# Table of elastic constant C33 and lattice parameter a for crystals of space group I4/mmm that contain silicon

For 8 crystals of space group I4/mmm that contain silicon, the elastic constant C33 and lattice parameter a were calculated in VASP with PBEsol, and the table collects the results.

| crystal | C33 (GPa) | a (Å) |
|---|---|---|
| LaRu2Si2 | 182.39 | 4.199 |
| SrPd2Si2 | 153.20 | 4.267 |
| BaMg2Si2 | 81.78 | 4.606 |
| SrCo2Si2 | 86.90 | 3.899 |
| Ni2Si | 206.50 | 3.623 |
| NbSi2 | 407.03 | 3.254 |
| ZrPd2Si2 | 285.07 | 3.906 |
| LaRh2Si2 | 189.39 | 4.093 |

Of all entries, the elastic constant C33 was highest for NbSi2 (407.03 GPa) and lowest for BaMg2Si2 (81.78 GPa). Crystals with a larger lattice parameter a mostly had a lower elastic constant C33.

A counterexample was LaRu2Si2 compared with SrCo2Si2. Its lattice parameter a of 4.199 Å exceeded the 3.899 Å of SrCo2Si2, but its elastic constant C33 of 182.39 GPa was higher than the 86.90 GPa of SrCo2Si2. The lattice parameter a of SrCo2Si2 (3.899 Å) was close to that of ZrPd2Si2 (3.906 Å), yet their elastic constant C33 differed clearly, 86.90 GPa against 285.07 GPa.